**A table of lattice parameter a, elastic constant C13, elastic constant C44 and bulk modulus for crystals of space group P4/mmm that contain nitrogen**

Using SevenNet with SevenNet-l3i5, the lattice parameter a, elastic constant C13, elastic constant C44 and bulk modulus of 8 crystals of space group P4/mmm that contain nitrogen were calculated, and they are listed in the following table.

```
crystal   a (Å)  C13 (GPa)  C44 (GPa)  bulk modulus (GPa)
MnNi3N   3.7076         35         39                 121
BaTaNO2  4.1381         90        110                 178
ScGaN2   3.1296        142        128                 208
ScAlN2   3.0659        150        169                 218
GaAlN2   2.9547        206        205                 247
HfMoCN   3.2148        142         71                 280
VCrN2    2.9373        188         28                 281
HfVN2    3.1030        180         46                 286
```

As a tendency, the bulk modulus increases with the elastic constant C13, so crystals with a higher elastic constant C13 mostly show a higher bulk modulus. GaAlN2 goes against this tendency: its elastic constant C13 is higher than that of HfVN2 (206 GPa against 180 GPa), yet its bulk modulus is lower (247 GPa against 286 GPa). The bulk modulus of HfVN2, 286 GPa, is the highest value in the table, and that of MnNi3N, 121 GPa, is the lowest.